Sheets that contain selenium, calculated ionisation energy and minimum direct gap

The table below lists the ionisation energy and minimum direct gap of 10 sheets that contain selenium, calculated with PBE+D3(BJ) in GPAW with local orbitals.

\begin{tabular}{lrrr}
\hline
crystal & form & ionisation energy (eV) & minimum direct gap (eV) \\
\hline
BiSbTeSe2 & 3 layers & 4.99 & 0.5 \\
BiSbTe2Se & 2 layers & 4.72 & 0.6 \\
As2Se3 & 2 layers & 4.91 & 0.8 \\
Sb2Se3 & 3 layers & 4.79 & 0.9 \\
SnSe2 & 2 layers & 5.75 & 1.0 \\
BiSb3Te4Se2 & single layer & 4.84 & 1.1 \\
AlGaIn2Se6 & single layer & 5.17 & 1.2 \\
Bi4TeSe5 & single layer & 5.68 & 1.4 \\
Bi2TeSe2 & single layer & 5.67 & 1.4 \\
InSe & single layer & 5.77 & 1.7 \\
\hline
\end{tabular}

At the top of the range for ionisation energy was InSe with 5.77 eV. At the bottom was BiSbTe2Se with 4.72 eV. On the whole, the ionisation energy tended to be higher where the minimum direct gap was larger.

An exception to this was found in Sb2Se3 compared with BiSbTeSe2: 0.9 eV against 0.5 eV for the minimum direct gap, which is larger for Sb2Se3, but 4.79 eV against 4.99 eV for the ionisation energy, which is lower for Sb2Se3. We split the table into the 4 crystals that contain antimony and the rest. Their mean ionisation energies were 4.83 eV and 5.49 eV.